## Net spin moment per atom and density computed for crystals that contain iridium

We collect here the net spin moment per atom and density of 12 crystals that contain iridium. Each value was computed with r2SCAN using VASP 6.6.1.

| crystal | structure | net moment per atom (μB) | density (g/cm³) |
|---|---|---|---|
| VIrO4 | Cmmm | 0.10 | 8.23 |
| Al4CoPtIr2 | Cmmm | 0.15 | 11.72 |
| Ga4Co3Ir | Im-3m | 0.18 | 10.89 |
| CoNi2Ir3Si3 | P3m1 | 0.25 | 11.30 |
| MnGa4Ir3 | Im-3m | 0.35 | 13.56 |
| FeNi2Ir3Si3 | P3m1 | 0.36 | 11.17 |
| HfFeIr6 | Fm-3m | 0.45 | 19.61 |
| Ni4Ir5 | I4/mmm | 0.56 | 17.05 |
| Li7Mn4IrO12 | C2 | 0.58 | 5.18 |
| CoCuRhIr | P3m1 | 0.82 | 13.38 |
| NbCo2Ir | Heusler | 1.09 | 12.25 |
| Co6NiIr | P-6m2 | 1.52 | 11.16 |

Of the crystals listed, Co6NiIr has the largest net spin moment per atom, at 1.52 μB. The smallest net spin moment per atom belongs to VIrO4, at 0.10 μB. Knowing the net spin moment per atom of a crystal in this table says little about its density.